The table lists the mean nearest-neighbour distance and density of 9 crystals that contain lutetium, calculated with vdW-DF-cx in SIESTA.

\begin{tabular}{lrrr}
\hline
crystal & structure & mean nearest-neighbour distance (Å) & density (g/cm³) \\
\hline
Lu2NbAlO7 & Cm & 1.89 & 6.207 \\
Lu2H2C & I-4m2 & 2.12 & 6.226 \\
Ca2LuTaO6 & P4/mmm & 2.14 & 6.434 \\
LuBO3 & R-3c & 1.56 & 6.885 \\
LuYO3 & R32 & 2.21 & 7.400 \\
Lu2AlGaO6 & Cm & 1.95 & 7.677 \\
LuS & rock salt & 2.67 & 9.052 \\
LuAg & CsCl type & 3.04 & 10.898 \\
LuBi & rock salt & 3.08 & 10.939 \\
\hline
\end{tabular}

There is a general tendency for the mean nearest-neighbour distance to be larger in crystals where the density is higher. LuBO3 goes against this tendency. Its density is higher than that of Lu2H2C (6.885 g/cm³ against 6.226 g/cm³), yet its mean nearest-neighbour distance is smaller (1.56 Å against 2.12 Å). Among the 5 crystals that contain oxygen, the density averages 6.921 g/cm³. The other crystals average 9.279 g/cm³. The density is highest for LuBi and lowest for Lu2NbAlO7, with values of 10.939 g/cm³ and 6.207 g/cm³.